Below are distance to the site's neighbours and change in volume per atom of 10 magnesium-doped crystals that contain oxygen. They come from PET-MAD-S 1.6 calculations run in UPET.

```
crystal	crystal structure	defect	mean distance to neighbours (Å)	change in volume (%)
KNaLi6Pb2O8	P1	Mg-doped, cell of 36 atoms	1.948	2.4
LiAlO2	P4_12_12	Mg-doped, cell of 32 atoms	1.992	1.7
InCuO2	R-3m	Mg-doped, cell of 28 atoms	1.906	0.9
Ag2CO3	P2_1/m	Mg-doped, cell of 36 atoms	1.989	0.8
NaLiAl2O4	Pc	Mg-doped, cell of 32 atoms	2.045	0.4
InAgO2	R-3m	Mg-doped, cell of 28 atoms	1.921	-0.2
SrTiO3	cubic perovskite	Mg-doped, cell of 40 atoms	2.721	-1.0
CdO	rock salt	Mg-doped, cell of 32 atoms	2.213	-1.6
NaCNO	R3m	Mg-doped, cell of 32 atoms	2.160	-2.7
NaNO3	R-3c	Mg-doped, cell of 40 atoms	2.115	-3.3
```

- The largest distance to the site's neighbours belongs to Mg-doped SrTiO3. The smallest belongs to Mg-doped InCuO2.
- The change in volume per atom and the distance to the site's neighbours tend to move in opposite directions.
- Mg-doped LiAlO2 and Mg-doped InAgO2 go against the tendency. The change in volume per atom is larger for Mg-doped LiAlO2, at 1.7 % against -0.2 %. Its distance to the site's neighbours is still larger, at 1.992 Å against 1.921 Å.